### Worked example: minimum direct gap, electron affinity and mean nearest-neighbour distance of sheets that contain antimony

Consider 18 sheets that contain antimony. For each of them, minimum direct gap, electron affinity and mean nearest-neighbour distance were calculated with r2SCAN+D3(BJ), using VASP 6.6.1, and the results are collected in the table.

| crystal | form | minimum direct gap (eV) | electron affinity (eV) | mean nearest-neighbour distance (Å) |
|---|---|---|---|---|
| BiSbI6 | single layer | 2.708 | 3.9 | 3.04 |
| YSbI6 | 2 layers | 2.924 | 3.5 | 3.03 |
| BiSb3Te6 | single layer | 1.070 | 4.2 | 3.01 |
| BiSbTe2Se | 3 layers | 0.554 | 4.5 | 3.00 |
| BiSb3Te4Se2 | single layer | 1.140 | 4.3 | 2.97 |
| Bi2Sb2Te5S | 2 layers | 0.685 | 4.4 | 2.94 |
| Sb6Te7Se2 | 2 layers | 0.619 | 4.4 | 2.91 |
| BiSbTeSe2 | turned 180°, Se over Se | 1.173 | 4.7 | 2.90 |
| BiSb3Te3Se3 | 2 layers | 0.561 | 4.6 | 2.89 |
| Sb2TeSe2 | turned 180°, Se over Se | 0.971 | 4.6 | 2.87 |
| BiSb3Te2Se4 | single layer | 1.251 | 4.6 | 2.81 |
| BiSb3Se6 | single layer | 1.145 | 4.8 | 2.78 |
| BiSbS2I2 | 2 layers | 1.950 | 3.9 | 2.74 |
| InSbS | single layer | 2.166 | 3.4 | 2.62 |
| SbBr3 | 4 layers | 2.941 | 3.9 | 2.61 |
| AgSbP2Se6 | 2 layers | 1.696 | 4.1 | 2.32 |
| Sb2S2O | single layer | 2.231 | 3.3 | 2.27 |
| SbAsO4 | single layer | 4.300 | 2.7 | 1.75 |

Reading down the column, BiSb3Se6 has the largest electron affinity, 4.8 eV, and SbAsO4 the smallest, 2.7 eV. Minimum direct gap and electron affinity tend to move in opposite directions here, a larger minimum direct gap mostly coming with a smaller electron affinity. Compare BiSbTeSe2 with Sb6Te7Se2. With 1.173 eV against 0.619 eV, BiSbTeSe2 has the larger minimum direct gap, and still its electron affinity is larger: 4.7 eV against 4.4 eV. Another exception appears with BiSb3Se6 and BiSbTe2Se: BiSb3Se6 has the larger minimum direct gap (1.145 eV against 0.554 eV), yet its electron affinity is larger than that of BiSbTe2Se (4.8 eV against 4.5 eV). If only the 9 crystals that contain selenium are taken, the mean electron affinity is 4.5 eV. Without them it is 3.7 eV.